**Band gap, formation energy and effective electron mass for a set of crystals that contain hydrogen**

CP2K 2026.2 calculations with PBE gave the band gap, formation energy and effective electron mass of the 12 crystals that contain hydrogen in the table. Mean atomic masses come from the chemical formulas, not from the calculations.

```
crystal                 band gap (eV)  formation energy (eV/atom)  electron mass (mₑ)  mean atomic mass (u)
Na3NbH6O7 (R3)                  4.493                     −1.6074                0.62                    16
Na3TaH6O7 (R3)                  4.275                     −1.6498                0.55                    22
LaYH2O4 (P-1)                   4.006                     −2.5933                0.51                    37
Ba3Na2SrLi2H12 (P-4m2)          1.839                     −0.4376                0.39                    29
Na3AsH6O7 (R3)                  3.888                     −1.3210                0.50                    15
Sr2CaGa3Si3H3 (R3)              0.491                     −0.3929                0.26                    43
LiCuHBr (R3m)                   2.090                     −0.4600                0.28                    38
AlTlH4 (C2/c)                   1.026                      0.1076                0.49                    39
Na3VH6O7 (R3)                   3.912                     −1.5818                4.58                    14
AgHF2 (R-3m)                    1.628                     −1.2922                0.58                    37
LaYH2O4 (Pm)                    3.985                     −2.5910                0.52                    37
Ca3ReH7 (P6_3/mmc)              1.432                     −0.4653                0.92                    28
```

The effective electron mass ranges from 0.26 mₑ for Sr2CaGa3Si3H3 to 4.58 mₑ for Na3VH6O7. A larger effective electron mass generally goes with a lower mean atomic mass here, though not in every case. The tendency fails for AgHF2 compared with Na3AsH6O7. Its effective electron mass is larger (0.58 mₑ against 0.50 mₑ), but its mean atomic mass is higher (37 u against 15 u). The series Na3VH6O7 4.58 mₑ, Na3NbH6O7 0.62 mₑ, Na3TaH6O7 0.55 mₑ shows the effective electron mass decreasing steadily as the changing element moves down its group. With PBE, calculated band gaps usually come out smaller than in experiment. Such calculations cannot tell whether all of these crystals can be prepared. Some of them are known only on paper.